Calculations with rev-vdW-DF2 in VASP 6.6.1 supplied the mean nearest-neighbour distance and band gap of the 10 films with (110) faces shown in the table.

```json
[
  {"crystal": "WMo(110)", "crystal structure": "CsCl type", "film": "17.8 Å", "mean nearest-neighbour distance (Å)": 2.6934, "band gap (eV)": 0.000},
  {"crystal": "SnSe(110)", "crystal structure": "rock salt", "film": "6.3 Å", "mean nearest-neighbour distance (Å)": 2.9282, "band gap (eV)": 0.000},
  {"crystal": "TaO2(110)", "crystal structure": "I4_1/amd", "film": "7.1 Å", "mean nearest-neighbour distance (Å)": 1.9274, "band gap (eV)": 0.000},
  {"crystal": "HgSn2PbS4(110)", "crystal structure": "–", "film": "12 Å, Hg at the surface", "mean nearest-neighbour distance (Å)": 2.7625, "band gap (eV)": 0.000},
  {"crystal": "CdPb2Se3(110)", "crystal structure": "–", "film": "13 Å, Cd at the surface", "mean nearest-neighbour distance (Å)": 2.8200, "band gap (eV)": 0.195},
  {"crystal": "PbSe(110)", "crystal structure": "–", "film": "13 Å, Pb at the surface", "mean nearest-neighbour distance (Å)": 2.9085, "band gap (eV)": 0.826},
  {"crystal": "MgSn2PbS4(110)", "crystal structure": "–", "film": "12 Å, Mg at the surface", "mean nearest-neighbour distance (Å)": 2.6098, "band gap (eV)": 1.052},
  {"crystal": "GaSb(110)", "crystal structure": "zinc blende", "film": "10.8 Å", "mean nearest-neighbour distance (Å)": 2.6655, "band gap (eV)": 0.337},
  {"crystal": "GePb2Se3(110)", "crystal structure": "–", "film": "13 Å, Ge at the surface", "mean nearest-neighbour distance (Å)": 2.8236, "band gap (eV)": 0.502},
  {"crystal": "PbSnS2(110)", "crystal structure": "–", "film": "12 Å, Pb at the surface", "mean nearest-neighbour distance (Å)": 2.6817, "band gap (eV)": 1.006}
]
```

SnSe(110) shows the largest mean nearest-neighbour distance in the table (2.9282 Å), while TaO2(110) shows the smallest mean nearest-neighbour distance (1.9274 Å). In these crystals, the band gap and the mean nearest-neighbour distance do not appear to be related in any clear way.